**Table of surface energy, work function and density of states near the Fermi level for films that contain chromium**

Below are surface energy, work function and density of states near the Fermi level for 14 films that contain chromium. Every value comes from PBE calculations done in VASP 6.6.1.

```
crystal         crystal structure    film  surface energy (J/m²)  work function (eV)  DOS within 0.2 eV of the Fermi level (states/eV per atom)
CrW4(0001)                   R-3m   4.5 Å                  3.640                 3.9                                                       1.31
ZrCrRu2(110)               P4/mmm   8.9 Å                  1.964                 4.2                                                       1.26
CrCoSi2(100)                 P2_1   4.6 Å                  2.406                 4.8                                                       0.92
VCr2Te4(001)                 C2/m   6.1 Å                  0.666                 4.7                                                       0.89
MnCrAlSb(001)                P2_1   5.0 Å                  0.890                 4.2                                                       0.86
CrSb2(101)                 I4/mcm   4.3 Å                  0.407                 4.0                                                       0.63
CrSi(001)                   P2_13   4.6 Å                  1.843                 4.6                                                       0.63
CrSe(10-10)             NiAs type  13.1 Å                  0.477                 4.6                                                       0.46
Zn2CrTe3(010)                Imm2  13.2 Å                  0.219                 4.8                                                       0.43
CrCuF4(100)                  Cmmm  13.5 Å                  0.694                 5.6                                                       0.39
CrTeC(100)                 Pmn2_1   8.5 Å                  0.372                 4.5                                                       0.38
Hf2CrN3(10-10)              P-3m1   8.2 Å                  2.443                 3.8                                                       0.37
Cr3Se4(110)                  C2/m  10.5 Å                  0.546                 4.9                                                       0.36
MnCrB8(100)                  C2/m  10.8 Å                  3.735                 5.3                                                       0.20
```

The highest surface energy in the table belongs to MnCrB8(100) (3.735 J/m²), the lowest surface energy to Zn2CrTe3(010) (0.219 J/m²). No clear relation between surface energy and density of states near the Fermi level shows up in this table.

Among the 3 crystals that contain tellurium, the mean surface energy comes to 0.419 J/m², while the others have a mean of 1.731 J/m². A pair worth recording: CrCoSi2(100) and Hf2CrN3(10-10), nearly matched in surface energy (2.406 J/m², 2.443 J/m²) but clearly apart in density of states near the Fermi level (0.92 states/eV per atom, 0.37 states/eV per atom).